## Density of states near the Fermi level and net spin moment per atom of films that contain aluminium

This entry recorded the density of states near the Fermi level and net spin moment per atom of 13 films that contain aluminium. All values were calculated at the r2SCAN level with VASP 6.6.1. Structural relaxation had been carried out earlier with a different method, PBEsol.

```
crystal	crystal structure	film	DOS within 0.2 eV of the Fermi level (states/eV per atom)	net moment per atom (μB)
MnAlPt(11-20)	P6_3/mmc	6.4 Å	0.49	1.378
MnAl(101)	P4/mmm	10.7 Å	0.55	1.395
Al3Co(11-20)	R-3m	4.2 Å	0.40	0.381
Al2Ni9Ge(0001)	P-3m1	12.2 Å	0.71	0.225
Mn2AlW(110)	Heusler	4.1 Å	0.69	1.197
Al2CoRu(110)	P4/mmm	6.2 Å	0.69	0.195
AlCo(10-10)	R-3m	6.2 Å	0.71	0.563
AlNi3(311)	Cu3Au type	4.2 Å	0.76	0.246
AlFe3(110)	Fm-3m	4.0 Å	0.79	1.883
MnAlGe(100)	P4/nmm	9.6 Å	0.39	0.889
AlFe3Co2(110)	P4/mmm	3.9 Å	0.60	1.935
AlFe2B2(100)	Cmmm	8.7 Å	0.49	0.632
AlCo2Cu2(110)	Imm2	6.2 Å	0.56	0.654
```

No crystal in the table exceeded AlFe3(110) in density of states near the Fermi level, which came to 0.79 states/eV per atom, and none fell below MnAlGe(100), at 0.39 states/eV per atom. The net spin moment per atom of a crystal here gave no useful indication of its density of states near the Fermi level.